For 7 crystals that contain yttrium, we calculated the volume per atom, entropy at 298 K and heat capacity at 300 K with PBEsol as implemented in VASP.

| crystal | structure | volume per atom (Å³) | entropy at 298 K (J/(K·mol of atoms)) | isobaric heat capacity at 300 K (J/(K·mol of atoms)) |
|---|---|---|---|---|
| Y3ScS4 | Pm-3m | 19.65 | 29.5 | 23.5 |
| YIn2Cu3O6 | C2/m | 14.18 | 25.0 | 20.3 |
| LaYSn6 | Fm-3m | 25.80 | 47.9 | 25.8 |
| YSe | rock salt | 23.04 | 37.8 | 24.7 |
| Y3ScB8 | P6/mmm | 11.36 | 14.4 | 17.8 |
| YScN2 | R3m | 16.01 | 19.2 | 19.6 |
| YTaSe4 | P2/c | 24.24 | 38.8 | 24.0 |

There is a tendency for the volume per atom to be larger where the entropy at 298 K is higher. YIn2Cu3O6 and YScN2 run against this tendency. YIn2Cu3O6 has the higher entropy at 298 K of the two (25.0 J/(K·mol of atoms) against 19.2 J/(K·mol of atoms)), yet its volume per atom is smaller (14.18 Å³ against 16.01 Å³). The 3 crystals that contain scandium have a mean volume per atom of 15.67 Å³, compared with 21.81 Å³ for the others.